Crystals of space group I-42m: band gap, mean nearest-neighbour distance, density and formation energy

The table lists the band gap, mean nearest-neighbour distance, density and formation energy of 18 crystals of space group I-42m. All values were calculated with LDA in CP2K.

```
crystal,band gap (eV),mean nearest-neighbour distance (Å),density (g/cm³),formation energy (eV/atom)
TiCu2HgTe4,0.000,2.584,6.65,-0.20
AlGaBi2Sb4,0.000,2.739,6.06,0.16
Cu2HgGeTe4,0.000,2.579,6.84,-0.08
AlIn3Se4,0.000,2.634,5.74,-0.54
Hg4TeS3,0.000,2.558,7.95,-0.23
Cu2HgSiTe4,0.149,2.570,6.65,-0.07
GaInTl2Se4,0.164,2.667,7.40,-0.51
MgCd2HgSe4,0.474,2.586,5.83,-0.60
AlGa2InAs4,0.493,2.456,5.13,-0.33
MgCu2SiSe4,0.725,2.351,4.83,-0.51
Al4GeSb2Te,0.968,2.521,4.22,-0.20
ZnAl2SiAs4,1.297,2.383,4.30,-0.33
YTi2AgO6,1.297,2.020,6.01,-3.00
Zn4TeSe2S,1.297,2.376,5.41,-0.67
Zn2GaAgS4,1.393,2.303,4.63,-0.77
Al2GaInP4,1.520,2.366,3.58,-0.48
Mg2AlAgSe4,1.583,2.453,4.20,-0.88
ZrAl2PbO6,1.819,1.973,7.46,-2.89
```

In most cases, the crystal with the larger band gap has the smaller mean nearest-neighbour distance. GaInTl2Se4 and Cu2HgGeTe4 go against this tendency. The band gap of GaInTl2Se4 is larger, at 0.164 eV against 0.000 eV. Yet its mean nearest-neighbour distance is larger, at 2.667 Å against 2.579 Å. The mean nearest-neighbour distance ranges from 1.973 Å for ZrAl2PbO6 to 2.739 Å for AlGaBi2Sb4.